# Computed net spin moment per atom and maximum atomic orbital moment for a set of crystals of space group P4/mmm that contain oxygen

I calculated the net spin moment per atom and maximum atomic orbital moment of 6 crystals of space group P4/mmm that contain oxygen with PBEsol+SOC, using VASP, and the values are collected below. The geometries used here had been relaxed with r2SCAN in advance. The mean atomic mass requires no calculation beyond the formula itself.

\begin{tabular}{lrrr}
\hline
crystal & net moment per atom (μB) & max. orbital moment of an atom (μB) & mean atomic mass (u) \\
\hline
SrYFe2O5 & 0.809 & 0.036 & 40.9 \\
MgFeO2 & 0.998 & 0.078 & 28.0 \\
SrLaFe2O5 & 0.835 & 0.039 & 46.5 \\
SrCrO2 & 0.000 & 0.033 & 42.9 \\
SrMnO2 & 0.000 & 0.032 & 43.6 \\
Ba2TiRuO6 & 0.076 & 0.011 & 52.0 \\
\hline
\end{tabular}

As a tendency, I see a larger net spin moment per atom in the crystals whose maximum atomic orbital moment is larger. Compared with Ba2TiRuO6, SrCrO2 has a larger maximum atomic orbital moment (0.033 μB against 0.011 μB) and still a net spin moment per atom that is smaller (0.000 μB against 0.076 μB).